# Elastic constant C11, elastic constant C33 and Debye temperature across crystals that contain magnesium

Below are elastic constant C11, elastic constant C33 and Debye temperature of 11 crystals that contain magnesium, calculated with MACE-MPA-0 using MACE.

| crystal | structure | C11 (GPa) | C33 (GPa) | elastic Debye temperature (K) |
|---|---|---|---|---|
| Mg2ScCuS4 | I-42m | 69.78 | 77 | 298 |
| MgCdTe2 | P-3m1 | 71.10 | 81 | 171 |
| Mg2Pd | P6_222 | 106.31 | 121 | 293 |
| MgOsO3 | R-3c | 346.06 | 147 | 374 |
| MgCuO2 | P3m1 | 180.47 | 149 | 384 |
| MgBe2As2 | P-3m1 | 156.06 | 151 | 410 |
| MgTiGeSnO6 | R3 | 221.50 | 158 | 464 |
| Mg4SiSn3N8 | P3m1 | 217.05 | 180 | 498 |
| Mg3ZnO4 | P3m1 | 195.48 | 200 | 540 |
| Mg3ZnSn2O8 | R-3m | 247.47 | 270 | 518 |
| Mg2Fe3Co3C2 | P-4m2 | 295.84 | 296 | 540 |

- Where the elastic constant C33 is higher, the Debye temperature is mostly higher as well.
- MgCdTe2 and Mg2ScCuS4 go against this: MgCdTe2 has the higher elastic constant C33 (81 GPa vs 77 GPa), yet its Debye temperature is lower (171 K vs 298 K).
- Split the table: the 3 crystals that contain tin average 493 K in Debye temperature, the others 376 K.

Some of these crystals exist only on paper, and calculations of this kind can't show which of them can be made.